This table covers gap between filled and empty levels and maximum atomic spin moment for 7 point defects in crystals that contain magnesium. The numbers come from calculations. They were run in the unnamed code with DD-RSH-CAM. The crystal structures were relaxed beforehand with r2SCAN.

```
crystal    crystal structure                             defect  gap between filled and empty levels (eV)  max. spin moment of an atom (μB)
MgTa2O6             P4_2/mnm         Ru-doped, cell of 36 atoms                                     3.817                               2.0
Mg6NiO8                Fm-3m  Mg interstitial, cell of 31 atoms                                     3.278                               1.3
MgWO4                   P2/c         Cu-doped, cell of 24 atoms                                     6.093                               0.9
Mg2AlAgS4              I-42m         Cu-doped, cell of 40 atoms                                     4.183                               0.9
MgCN2               P6_3/mmc         Sb-doped, cell of 72 atoms                                     2.651                               0.3
MgCu2SiS4             Pmn2_1         Sb-doped, cell of 32 atoms                                     1.221                               0.2
La2MgGeO6                R-3         Al-doped, cell of 40 atoms                                     0.000                               0.1
```

There is a trend here. Where the maximum atomic spin moment is larger, the gap between filled and empty levels is mostly larger as well. An exception is Ru-doped MgTa2O6 compared with Cu-doped MgWO4. Its maximum atomic spin moment is larger: 2.0 μB versus 0.9 μB. Its gap between filled and empty levels is smaller: 3.817 eV versus 6.093 eV.